**Table of volume per atom and density for crystals of two elements**

Below are the volume per atom and density of 7 crystals of two elements. The calculations used PBE as implemented in VASP. The mean atomic mass was obtained from the formula and is not an output of the runs.

| crystal | structure | volume per atom (Å³) | density (g/cm³) | mean atomic mass (u) |
|---|---|---|---|---|
| Bi2Te5 | R-3m | 33.89 | 7.4 | 150.85 |
| TiAl3 | Pmmm | 16.34 | 3.3 | 32.20 |
| P3Te | Cmm2 | 23.62 | 3.9 | 55.13 |
| Al5As | P-62m | 23.10 | 2.5 | 34.97 |
| Si2O | Ima2 | 16.95 | 2.4 | 24.06 |
| RePb | CsCl type | 19.15 | 17.1 | 196.70 |
| AlN | P4/nmm | 16.89 | 2.0 | 20.49 |

Crystals with a larger volume per atom mostly have a higher mean atomic mass as well. P3Te and RePb go against this tendency. P3Te has the larger volume per atom (23.62 Å³ against 19.15 Å³), yet its mean atomic mass is lower: 55.13 u against 196.70 u. The volume per atom ranges from 16.34 Å³ for TiAl3 to 33.89 Å³ for Bi2Te5.